# Films that contain magnesium: surface energy, minimum direct gap and electron affinity

The table lists the surface energy, minimum direct gap and electron affinity of 15 films that contain magnesium. All values were calculated with r2SCAN in GPAW.

\begin{tabular}{lrrrrr}
\hline
crystal & crystal structure & film & surface energy (J/m²) & minimum direct gap (eV) & electron affinity (eV) \\
\hline
MgV2O6(010) & C2/m & 5.2 Å & 0.454 & 2.941 & 5.07 \\
MgC2(001) & I4/mmm & 14.1 Å & 1.071 & 2.733 & 4.52 \\
MgHgSe2(11-20) & R3m & 6.4 Å & 0.386 & 1.815 & 4.05 \\
NaMgSb(101) & P4/nmm & 11.8 Å & 0.686 & 0.935 & 3.95 \\
MgCdS2(11-20) & R-3m & 3.8 Å & 0.626 & 1.950 & 3.88 \\
MgCdHgTe3(010) & Imm2 & 6.9 Å & 0.294 & 1.709 & 3.74 \\
MgCdSeS(11-20) & P3m1 & 6.2 Å & 0.478 & 2.762 & 3.45 \\
MgCdTe2(11-20) & P3m1 & 9.2 Å & 0.293 & 2.532 & 3.40 \\
MgZn2Se3(11-20) & P3m1 & 6.1 Å & 0.476 & 2.712 & 3.31 \\
MgTe(10-10) & P6\_422 & 6.5 Å & 0.398 & 2.782 & 3.16 \\
MgPbS2(010) & Pmmn & 17.1 Å & 0.152 & 2.089 & 2.97 \\
MgS(10-10) & wurtzite & 13.9 Å & 0.636 & 3.868 & 2.72 \\
Mg2SeS(110) & P4/mmm & 13.3 Å & 0.402 & 2.969 & 2.70 \\
MgF2(001) & Pa-3 & 4.9 Å & 0.895 & 6.794 & 1.93 \\
BaMgSi(100) & P4/nmm & 4.6 Å & 0.593 & 0.630 & 1.43 \\
\hline
\end{tabular}

The data give no sign of a systematic connection between surface energy and minimum direct gap. The surface energy of MgC2(001) is the highest in this set, at 1.071 J/m². At the other end, MgPbS2(010) has a surface energy of 0.152 J/m².